# Results for crystals that contain oxygen: band gap, density and formation energy

Listed below are the band gap, density and formation energy of 11 crystals that contain oxygen. The numbers come from calculations with PBEsol as the method and VASP 6.6.1 as the code. The band gaps here were obtained with PBEsol, which usually gives smaller values than measurement. Whether each of these crystals can actually be made is not something these calculations answer. Some of them exist only on paper.

```
crystal	structure	band gap (eV)	density (g/cm³)	formation energy (eV/atom)
LiClO4	P4_2/nmc	5.51	2.047	-0.6159
BaSnB2O6	R-3	3.75	4.788	-2.4744
BaSr3O4	Pm-3m	2.31	5.365	-2.7483
KYSO	Pmm2	1.59	2.792	-2.0959
Si4GeSn2PbO16	Cm	1.53	6.243	-2.0469
NaHgAs3O6	R3	1.52	4.390	-1.1329
CsKTl2O2	P-1	1.25	6.601	-0.9948
In4CO4	Cmc2_1	1.10	5.346	-0.9284
VWO4	P2_1	0.00	7.994	-2.2563
LaTa2CuO7	I-4m2	0.00	7.859	-2.7119
TiTlSeO	Pmm2	0.00	6.500	-1.3180
```

The density spans from 2.047 g/cm³ for LiClO4 to 7.994 g/cm³ for VWO4. The band gap and the density move mostly in opposite directions: a larger band gap usually goes with a lower density. Compare BaSr3O4 with NaHgAs3O6: although BaSr3O4 has the larger band gap, 2.31 eV as opposed to 1.52 eV, its density (5.365 g/cm³) is higher than that of NaHgAs3O6 (4.390 g/cm³).